Calculated band gaps of crystals that contain potassium

The table lists the band gaps of 11 crystals that contain potassium, calculated with revTPSS in VASP. Before the calculations, the structures were relaxed using PBEsol. Values of the mean atomic mass follow from the composition and were not obtained from the calculations.

| crystal | structure | band gap (eV) | mean atomic mass (u) |
|---|---|---|---|
| KF | rock salt | 6.66 | 29 |
| KBe2BO3F2 | R-3c | 6.57 | 17 |
| KSbF6 | P4_2/mcm | 5.43 | 34 |
| KCSN | Pbcm | 4.19 | 24 |
| CsKH2 | R-3m | 2.93 | 44 |
| K2TaNbO6 | Pm | 2.04 | 45 |
| KCrAs2O7 | C2 | 1.81 | 32 |
| KMgAs | P6_3mc | 0.51 | 46 |
| KLiBi2O6 | R32 | 0.30 | 56 |
| K2NbBiO6 | P4/mmm | 0.00 | 48 |
| KInCu2O4 | Amm2 | 0.00 | 43 |

For most crystals in the table, a larger band gap corresponds to a lower mean atomic mass. KMgAs has a larger band gap than KInCu2O4 (0.51 eV against 0.00 eV), but its mean atomic mass is higher (46 u against 43 u).